Calculations with PBE in Quantum ESPRESSO supplied the distance to the site's neighbours and change in volume per atom shown here for 9 antimony-doped crystals.

| crystal | crystal structure | defect | mean distance to neighbours (Å) | change in volume (%) |
|---|---|---|---|---|
| CaMgF4 | Cmmm | Sb-doped, cell of 24 atoms | 2.4545 | 6.154 |
| HfGeO4 | Cmmm | Sb-doped, cell of 24 atoms | 2.1174 | 4.147 |
| SiC | P6_3mc | Sb-doped, cell of 32 atoms | 2.0788 | 3.095 |
| RhSi | P2_13 | Sb-doped, cell of 32 atoms | 2.6371 | 2.370 |
| SiGe | P-3m1 | Sb-doped, cell of 32 atoms | 2.6177 | 2.117 |
| ScAgS2 | R3m | Sb-doped, cell of 28 atoms | 2.8834 | 2.077 |
| LaAl2Ge2 | P-3m1 | Sb-doped, cell of 30 atoms | 2.7667 | 1.925 |
| Ti4GeC3 | P-43m | Sb-doped, cell of 32 atoms | 2.5798 | 1.575 |
| InSe | rock salt | Sb-doped, cell of 32 atoms | 2.9392 | 0.762 |

At 2.9392 Å, the distance to the site's neighbours of Sb-doped InSe is the largest listed. Sb-doped SiC sits at the other end with 2.0788 Å. Sorting by distance to the site's neighbours shows a tendency: the larger the distance to the site's neighbours, the smaller the change in volume per atom, with some departures.

Consider Sb-doped CaMgF4 and Sb-doped SiC. Although the distance to the site's neighbours of Sb-doped CaMgF4 is larger (2.4545 Å against 2.0788 Å), its change in volume per atom is larger: 6.154 % against 3.095 %. Sb-doped RhSi is another exception: its distance to the site's neighbours is larger than that of Sb-doped Ti4GeC3 (2.6371 Å vs. 2.5798 Å), yet its change in volume per atom is larger (2.370 % vs. 1.575 %).